The volume per atom and formation energy of selected crystals that contain germanium, as calculated

The table below collects the volume per atom and formation energy for 9 crystals that contain germanium. Every value comes from a PBEsol calculation carried out in SIESTA 5.4.2.

```json
[
  {"crystal": "Ge7Sn", "structure": "P3m1", "volume per atom (Å³)": 24.828, "formation energy (eV/atom)": 0.04},
  {"crystal": "GeSn2C", "structure": "Cm", "volume per atom (Å³)": 22.005, "formation energy (eV/atom)": 0.58},
  {"crystal": "Mg2Ge3", "structure": "C2/m", "volume per atom (Å³)": 19.368, "formation energy (eV/atom)": -0.03},
  {"crystal": "VGeSnC", "structure": "Pmm2", "volume per atom (Å³)": 18.639, "formation energy (eV/atom)": 0.58},
  {"crystal": "LaCrGe3", "structure": "P6_3/mmc", "volume per atom (Å³)": 18.601, "formation energy (eV/atom)": -0.48},
  {"crystal": "Pt4SiGe", "structure": "Pmn2_1", "volume per atom (Å³)": 15.020, "formation energy (eV/atom)": -0.48},
  {"crystal": "Ti4Ni4PtSiGe2", "structure": "Pm", "volume per atom (Å³)": 13.699, "formation energy (eV/atom)": -0.70},
  {"crystal": "SiGe3N4O2", "structure": "P1", "volume per atom (Å³)": 13.235, "formation energy (eV/atom)": -0.91},
  {"crystal": "Si3GeN4O2", "structure": "P1", "volume per atom (Å³)": 12.279, "formation energy (eV/atom)": -1.50}
]
```

- With volumes per atom of 18.639 Å³ and 18.601 Å³, VGeSnC and LaCrGe3 are almost alike in this respect, yet their formation energies differ clearly, at 0.58 eV/atom and -0.48 eV/atom.
- A larger volume per atom mostly goes together with a higher formation energy in this set, with some exceptions.
- One departure from this trend is Ge7Sn: its volume per atom of 24.828 Å³ is larger than that of VGeSnC (18.639 Å³), yet its formation energy, 0.04 eV/atom, is lower than the 0.58 eV/atom of VGeSnC.
- Averaged over the 3 crystals that contain tin, the formation energy is 0.40 eV/atom. For the remaining crystals the mean is -0.68 eV/atom.